# Volume per atom and transverse speed of sound across crystals that contain niobium

The table lists the volume per atom and transverse speed of sound of 9 crystals that contain niobium, calculated with SevenNet-0 in SevenNet 0.13.0.

```
crystal             volume per atom (Å³)  transverse speed of sound (km/s)
NbNiSi (P4_222)                   15.591                              2.05
Nb5Pt2Mo (P-4m2)                  17.332                              1.99
TiNbSi4 (P2_1/m)                  14.761                              3.04
Sr2NbRuO6 (P4/mmm)                13.234                              3.27
LiNbS2 (P-3m1)                    15.892                              2.65
NbWSi2 (Pmc2_1)                   15.036                              2.34
Sr2TiNbO6 (P4/mmm)                13.004                              3.88
Nb2CN (Imm2)                      11.521                              4.19
NbCo6Mo (P-6m2)                   11.850                              2.34
```

The transverse speed of sound tends to be lower where the volume per atom is larger. Compare TiNbSi4 and NbCo6Mo: the volume per atom is 14.761 Å³ against 11.850 Å³, the transverse speed of sound 3.04 km/s against 2.34 km/s, so TiNbSi4 combines a larger volume per atom with a transverse speed of sound that is higher. The volume per atom ranges from 11.521 Å³ for Nb2CN to 17.332 Å³ for Nb5Pt2Mo.